Computed maximum zone-centre phonon frequency without LO shift, density and mean nearest-neighbour distance of crystals that contain platinum

We calculated the maximum zone-centre phonon frequency without LO shift, density and mean nearest-neighbour distance of 6 crystals that contain platinum with RPBE in GPAW, and the table collects the results.

```
crystal,structure,"max. phonon at Γ, no LO shift (cm⁻¹)",density (g/cm³),mean nearest-neighbour distance (Å)
NbPtRu2,Heusler,136.87,13.03,2.7273
YPtBi,half-Heusler,149.50,10.47,2.9395
HfPt,CsCl type,96.70,16.42,2.9056
TiPtGe,half-Heusler,230.37,9.58,2.6089
HfPtSi,half-Heusler,247.72,11.52,2.6590
Al2Pt,antifluorite,280.68,7.71,2.5922
```

Among these crystals, Al2Pt has the lowest density, 7.71 g/cm³, while that of HfPt is highest, 16.42 g/cm³. The density and the maximum zone-centre phonon frequency without LO shift tend to move in opposite directions: a higher density usually means a lower maximum zone-centre phonon frequency without LO shift. HfPtSi and YPtBi go against this tendency: HfPtSi has the higher density (11.52 g/cm³ against 10.47 g/cm³), yet its maximum zone-centre phonon frequency without LO shift, 247.72 cm⁻¹, is higher than that of YPtBi, 149.50 cm⁻¹.

RPBE usually gives volumes slightly larger than measured, and so densities slightly too low.